Net spin moments per atom of crystals that contain hafnium

Below are net spin moments per atom of 15 crystals that contain hafnium. We calculated them with FLEUR at the PBE level. Note on the mass column: these values come from the formulas, not from the calculations.

<table>
<tr><th>crystal</th><th>net moment per atom (μB)</th><th>mean atomic mass (u)</th></tr>
<tr><td>ZrHf2Cr2N5 (I4/mmm)</td><td>0.54</td><td>62.2</td></tr>
<tr><td>HfTi2Cr2N5 (R3m)</td><td>0.42</td><td>44.8</td></tr>
<tr><td>HfCo2 (cubic Laves)</td><td>0.41</td><td>98.8</td></tr>
<tr><td>Hf2TiSe6 (Immm)</td><td>0.07</td><td>97.6</td></tr>
<tr><td>HfFeCo3Ni3 (P4mm)</td><td>0.97</td><td>73.4</td></tr>
<tr><td>HfCrN2 (P-3m1)</td><td>0.60</td><td>64.6</td></tr>
<tr><td>Hf2CrN3 (P-3m1)</td><td>0.34</td><td>75.2</td></tr>
<tr><td>Ba2HfVO6 (P4/mmm)</td><td>0.10</td><td>60.0</td></tr>
<tr><td>HfFe6Si6 (P6/mmm)</td><td>0.55</td><td>52.5</td></tr>
<tr><td>HfTiCrN3 (P3m1)</td><td>0.33</td><td>53.4</td></tr>
<tr><td>Hf2TiCrN4 (P-3m1)</td><td>0.30</td><td>64.1</td></tr>
<tr><td>HfFe (WC type)</td><td>0.00</td><td>117.2</td></tr>
<tr><td>Li2HfCoP2 (P-4m2)</td><td>0.15</td><td>52.2</td></tr>
<tr><td>Sr2HfRuO6 (C2/m)</td><td>0.20</td><td>55.1</td></tr>
<tr><td>ZrHf2CrC4 (C2/m)</td><td>0.21</td><td>68.5</td></tr>
</table>

In these crystals, net spin moment per atom and mean atomic mass do not appear to be related in any clear way.